# Fermi velocity, maximum atomic spin moment and degree of spin polarisation near the Fermi level across a set of crystals with the Heusler structure

In the following table, 7 crystals with the Heusler structure are compared by their Fermi velocity, maximum atomic spin moment and degree of spin polarisation near the Fermi level. These values come from calculations with WC in GPAW. A separate method, PBEsol, was used to relax the crystal structures before these calculations were made. The mean atomic mass in the table is not a result of the calculations. It follows directly from the formula of each crystal.

```
crystal  mean Fermi velocity (×10⁵ m/s)  max. spin moment of an atom (μB)  degree of spin polarisation (%)  mean atomic mass (u)
VFe2Sn                            1.425                              0.57                             76.8                 70.34
VNi2Sn                            1.993                              0.59                             51.1                 71.76
VMn2Sn                            2.303                              0.74                             81.9                 69.88
VCo2Sn                            1.532                              1.01                             59.2                 71.88
HfCo2Sn                           3.252                              1.01                             20.4                103.77
FeOs2Sn                           2.954                              2.88                             24.2                138.75
FePd2Pt                           3.018                              3.14                             19.2                115.94
```

Of the crystals in the table, HfCo2Sn has the highest Fermi velocity, at 3.252 ×10⁵ m/s, and VFe2Sn has the lowest Fermi velocity, at 1.425 ×10⁵ m/s. As a rough trend, the degree of spin polarisation near the Fermi level is lower for crystals whose Fermi velocity is higher.

An exception is VMn2Sn: its Fermi velocity is higher than that of VCo2Sn (2.303 ×10⁵ m/s against 1.532 ×10⁵ m/s), yet its degree of spin polarisation near the Fermi level is higher (81.9 % against 59.2 %). If the table is split, the 4 crystals that contain vanadium give a mean Fermi velocity of 1.813 ×10⁵ m/s, and the remaining crystals give 3.075 ×10⁵ m/s.